Calculated values of mean nearest-neighbour distance, surface energy and band gap for 11 films that contain thallium follow. Method: r2SCAN. Program: VASP 6.6.1.

| crystal | crystal structure | film | mean nearest-neighbour distance (Å) | surface energy (J/m²) | band gap (eV) |
|---|---|---|---|---|---|
| TlCl(001) | rock salt | 12.7 Å | 2.9626 | 0.1 | 3.43 |
| TlBS3(010) | P2_1/c | 17.6 Å | 2.1616 | 0.1 | 2.14 |
| GaTlTe2(100) | I4/mcm | 8.4 Å | 2.8448 | 0.2 | 1.12 |
| AlInTl2Se4(100) | I-42m | 12.0 Å | 2.6639 | 0.2 | 1.23 |
| Tl3AsSe3(11-20) | R3m | 4.9 Å | 2.6586 | 0.2 | 2.06 |
| TaTlS3(010) | Pnma | 3.5 Å | 2.3996 | 0.2 | 1.58 |
| TlCuSe2(110) | I-42d | 8.3 Å | 2.4251 | 0.3 | 0.27 |
| InTlTe2(101) | I4/mcm | 10.9 Å | 2.9105 | 0.4 | 1.13 |
| KTlO(010) | C2/m | 5.4 Å | 2.3374 | 0.4 | 1.08 |
| ThTl3(111) | Cu3Au type | 11.0 Å | 3.2859 | 0.7 | 0.00 |
| YMgTl(10-10) | P-62m | 19.4 Å | 3.0104 | 1.3 | 0.00 |

Band gap and surface energy tend to run opposite ways: a larger band gap mostly means a lower surface energy. Against this, InTlTe2(101) has a larger band gap than TlCuSe2(110) (1.13 eV against 0.27 eV) but a higher surface energy (0.4 J/m² against 0.3 J/m²).